# Calculated outward shift of the neighbours, defect formation energy and maximum shift of a host atom for point defects in crystals that contain tin

We report the outward shift of the neighbours, defect formation energy and maximum shift of a host atom of 10 point defects in crystals that contain tin. All values were computed with PBE in the unnamed plane-wave code.

| crystal | crystal structure | defect | mean outward shift of neighbours (Å) | defect formation energy (eV) | max. shift of a host atom (Å) |
|---|---|---|---|---|---|
| Si2GeSn | R3m | Sn-on-Ge antisite, cell of 52 atoms | 0.140 | 0.118 | 0.14 |
| CdCu2SnS4 | I-42m | Cd vacancy, cell of 31 atoms | −0.134 | 1.972 | 0.14 |
| SnPbTe2 | C2/m | Pb vacancy, cell of 31 atoms | −0.002 | 1.201 | 0.20 |
| SiGeSnN4 | Pm | Sn vacancy (site 1 of 2), cell of 27 atoms | −0.221 | 6.471 | 0.51 |
| Si5Sn3 | R3m | Si vacancy (site 2 of 5), cell of 31 atoms | −0.176 | 1.567 | 0.19 |
| Si6GeSn | P-42m | Ge vacancy, cell of 31 atoms | −0.302 | 2.586 | 0.55 |
| SnO2 | P4_2/mnm | O vacancy, cell of 23 atoms | −0.044 | 3.830 | 0.07 |
| GeSnSb2Te5 | Cm | Sn vacancy, cell of 35 atoms | 0.006 | 1.293 | 0.40 |
| CaLaSn | P6_3/mmc | Sn-on-Ca antisite, cell of 36 atoms | −0.125 | 0.157 | 0.33 |
| SrCa3Hg2Sn2 | P-4m2 | Sr-on-Ca antisite (site 2 of 3), cell of 32 atoms | 0.036 | −0.012 | 0.06 |

The defect formation energy reaches its maximum of 6.471 eV for the Sn vacancy in SiGeSnN4. Its minimum, −0.012 eV, belongs to the Sr-on-Ca antisite in SrCa3Hg2Sn2. Crystals with a larger outward shift of the neighbours tend to have a lower defect formation energy. The trend is not strict. Compare the O vacancy in SnO2 with the Si vacancy in Si5Sn3. The outward shift of the neighbours is larger for the O vacancy in SnO2 (−0.044 Å against −0.176 Å). The defect formation energy is higher for the O vacancy in SnO2 (3.830 eV against 1.567 eV).

Defect energies are for neutral defects. Atoms are exchanged with the pure elements.